## Table of net spin moments per atom for crystals that contain manganese

Listed here are 8 crystals that contain manganese with their net spin moments per atom, calculated at the rSCAN level using GPAW 26.7.0. All structures had first been relaxed using PBEsol. The column of mean atomic masses is derived from the formulas alone.

\begin{tabular}{lrrr}
\hline
crystal & structure & net moment per atom (μB) & mean atomic mass (u) \\
\hline
Mn2Al2SiGe & P4mm & 0.67 & 44.1 \\
MnAlSi & P4/nmm & 0.61 & 36.7 \\
MnFe2Co & P4/mmm & 1.97 & 56.4 \\
MnIrSb & half-Heusler & 1.09 & 123.0 \\
K2MnF4 & I4/mmm & 0.71 & 29.9 \\
MnSe & NiAs type & 0.00 & 67.0 \\
MnGeTe2 & P4/mmm & 0.00 & 95.7 \\
MnFe & CsCl type & 1.71 & 55.4 \\
\hline
\end{tabular}

Sorting the crystals by net spin moment per atom does not bring their mean atomic masses into any recognizable pattern.